We calculated the band gaps of 15 crystals that contain nitrogen. The method was HSE06. The calculations ran in VASP. The structures used here come from an earlier relaxation with PBE. The mean atomic mass is not a result of the calculations. It follows from the formula.

| crystal | structure | mean atomic mass (u) | band gap (eV) |
|---|---|---|---|
| ScAl2InN4 | P3m1 | 33.72 | 2.7 |
| ScAl2GaN4 | Cm | 28.08 | 4.2 |
| YScAl2N4 | Pm | 30.48 | 3.4 |
| YAl2InN4 | P-42m | 39.21 | 2.4 |
| MgAl2N2 | R-3m | 21.26 | 1.4 |
| GaBPN | P3m1 | 31.38 | 1.3 |
| NbN | I4_1md | 53.46 | 0.9 |
| Y3Sc2BN6 | P3m1 | 37.62 | 1.1 |
| Sc4Ga3BN8 | Pm | 31.99 | 2.8 |
| TlSn3N | Pm-3m | 114.90 | 0.0 |
| GaAl3N4 | Pm | 25.84 | 4.7 |
| AlGa2As2N | I-4m2 | 55.05 | 0.6 |
| Hf2SiN4 | I-42d | 63.01 | 2.7 |
| Al3GaIn2N6 | P31c | 38.70 | 2.6 |
| Al3Sb2N | P3m1 | 56.41 | 0.0 |

The band gap and the mean atomic mass tend to move in opposite directions. There may be exceptions. Compare Hf2SiN4 with Y3Sc2BN6. Hf2SiN4 has a band gap of 2.7 eV, Y3Sc2BN6 one of 1.1 eV. Still, Hf2SiN4 has a higher mean atomic mass, with 63.01 u against 37.62 u.